Computed formation energy and net spin moment per atom for a set of crystals that contain copper

We calculate the formation energy and net spin moment per atom of 9 crystals that contain copper with r2SCAN, using VASP 6.6.1, and collect the results in the table below. Unlike the other columns, the mean atomic mass comes from the chemical formula, not from a calculation.

```
crystal             formation energy (eV/atom)  mean atomic mass (u)  net moment per atom (μB)
Ta2CuO6 (P4_2/mnm)                     −2.5620                  57.9                      0.11
ZnCuSi2O6 (R3)                         −2.1692                  28.1                      0.10
Cu2SiO4 (I-42m)                        −1.6425                  31.3                      0.29
Mn3CuO4 (Fmmm)                         −1.5550                  36.5                      1.33
HfCu (CsCl type)                       −0.0778                 121.0                      0.00
Ni4Cu5Pt (P4/mmm)                       0.0548                  74.8                      0.14
CoCu (NiAs type)                        0.1058                  61.2                      0.91
CuRu2Sn (Heusler)                       0.1422                  96.1                      0.36
CoNi3Cu8Ag4 (P3m1)                      0.1862                  73.4                      0.21
```

In general, a higher formation energy goes with a higher mean atomic mass in this table. The tendency breaks for CoNi3Cu8Ag4 and HfCu. With 0.1862 eV/atom against −0.0778 eV/atom, the formation energy of CoNi3Cu8Ag4 is higher, yet its mean atomic mass (73.4 u) is lower than that of HfCu (121.0 u).